### Table of mean nearest-neighbour distance, Debye temperature and Poisson's ratio for crystals that contain sulfur

The table lists the mean nearest-neighbour distance, Debye temperature and Poisson's ratio of 12 crystals that contain sulfur, as calculated with PBE+D3 in CP2K 2026.2.

| crystal | structure | mean nearest-neighbour distance (Å) | elastic Debye temperature (K) | Poisson's ratio |
|---|---|---|---|---|
| NaLiS | half-Heusler | 2.652 | 380.7 | 0.295 |
| LiGaSeS | Cm | 2.307 | 264.9 | 0.315 |
| LiAgS | half-Heusler | 2.558 | 246.8 | 0.367 |
| GaInS3 | R3c | 2.418 | 242.4 | 0.392 |
| Cd4SeS3 | P-43m | 2.562 | 198.2 | 0.378 |
| Cd2SeS | P-4m2 | 2.579 | 191.6 | 0.374 |
| Cd4Se3S | P-43m | 2.595 | 179.8 | 0.377 |
| Cd5Hg2TeS6 | R3m | 2.572 | 175.2 | 0.381 |
| Cd2Hg2SeS3 | P3m1 | 2.571 | 166.7 | 0.383 |
| Cd3TeSeS | P3m1 | 2.625 | 164.8 | 0.381 |
| Hg3TeSeS | P3m1 | 2.641 | 124.6 | 0.398 |
| Ag2S | Pn-3m | 2.339 | 44.5 | 0.492 |

Among the crystals listed, the Poisson's ratio is highest for Ag2S at 0.492 and lowest for NaLiS at 0.295. Crystals with a higher Poisson's ratio tend to have a lower Debye temperature. GaInS3 does not follow this tendency. Compared with Cd4Se3S, it has the higher Poisson's ratio (0.392 against 0.377), but the higher Debye temperature (242.4 K against 179.8 K). For the 3 crystals that contain lithium, the Poisson's ratio averages 0.326. The remaining crystals average 0.395.